Computed volume per atom, shear modulus, maximum zone-centre phonon frequency without LO shift and Debye temperature of crystals that contain arsenic

Calculations with SevenNet-l3i5+D3(BJ) in SevenNet 0.13.0 gave the volume per atom, shear modulus, maximum zone-centre phonon frequency without LO shift and Debye temperature for 11 crystals that contain arsenic, which are tabulated below.

```json
[
  {"crystal": "Na3AsSe3", "structure": "R3c", "volume per atom (Å³)": 23.88, "shear modulus (GPa)": 10, "max. phonon at Γ, no LO shift (cm⁻¹)": 225.5, "elastic Debye temperature (K)": 190},
  {"crystal": "ScPdAs", "structure": "half-Heusler", "volume per atom (Å³)": 19.10, "shear modulus (GPa)": 16, "max. phonon at Γ, no LO shift (cm⁻¹)": 235.0, "elastic Debye temperature (K)": 200},
  {"crystal": "Ga3In2SbAs4", "structure": "R3m", "volume per atom (Å³)": 26.35, "shear modulus (GPa)": 22, "max. phonon at Γ, no LO shift (cm⁻¹)": 236.3, "elastic Debye temperature (K)": 225},
  {"crystal": "In2AsP", "structure": "P-4m2", "volume per atom (Å³)": 27.05, "shear modulus (GPa)": 28, "max. phonon at Γ, no LO shift (cm⁻¹)": 320.2, "elastic Debye temperature (K)": 258},
  {"crystal": "Ga4SbAs2P", "structure": "Amm2", "volume per atom (Å³)": 23.41, "shear modulus (GPa)": 28, "max. phonon at Γ, no LO shift (cm⁻¹)": 328.9, "elastic Debye temperature (K)": 273},
  {"crystal": "CaLiGaAs2", "structure": "P3m1", "volume per atom (Å³)": 20.50, "shear modulus (GPa)": 23, "max. phonon at Γ, no LO shift (cm⁻¹)": 361.7, "elastic Debye temperature (K)": 279},
  {"crystal": "Ga5SbAs2P2", "structure": "Imm2", "volume per atom (Å³)": 22.71, "shear modulus (GPa)": 30, "max. phonon at Γ, no LO shift (cm⁻¹)": 337.3, "elastic Debye temperature (K)": 287},
  {"crystal": "Al3In5As4P4", "structure": "Cm", "volume per atom (Å³)": 24.75, "shear modulus (GPa)": 30, "max. phonon at Γ, no LO shift (cm⁻¹)": 401.1, "elastic Debye temperature (K)": 294},
  {"crystal": "TaBi2AsO8", "structure": "P2/c", "volume per atom (Å³)": 15.09, "shear modulus (GPa)": 35, "max. phonon at Γ, no LO shift (cm⁻¹)": 865.2, "elastic Debye temperature (K)": 296},
  {"crystal": "AlGa2As3N6", "structure": "Cm", "volume per atom (Å³)": 13.29, "shear modulus (GPa)": 40, "max. phonon at Γ, no LO shift (cm⁻¹)": 823.8, "elastic Debye temperature (K)": 400},
  {"crystal": "B5SbAs2P2", "structure": "Imm2", "volume per atom (Å³)": 13.39, "shear modulus (GPa)": 72, "max. phonon at Γ, no LO shift (cm⁻¹)": 714.5, "elastic Debye temperature (K)": 540}
]
```

- A higher maximum zone-centre phonon frequency without LO shift was, as a rule, accompanied by a higher Debye temperature.
- The tendency did not hold for TaBi2AsO8 compared with B5SbAs2P2: with a higher maximum zone-centre phonon frequency without LO shift (865.2 cm⁻¹ against 714.5 cm⁻¹), TaBi2AsO8 had a lower Debye temperature, 296 K against 540 K.
- The highest maximum zone-centre phonon frequency without LO shift in the table was found for TaBi2AsO8, at 865.2 cm⁻¹, and the lowest for Na3AsSe3, at 225.5 cm⁻¹.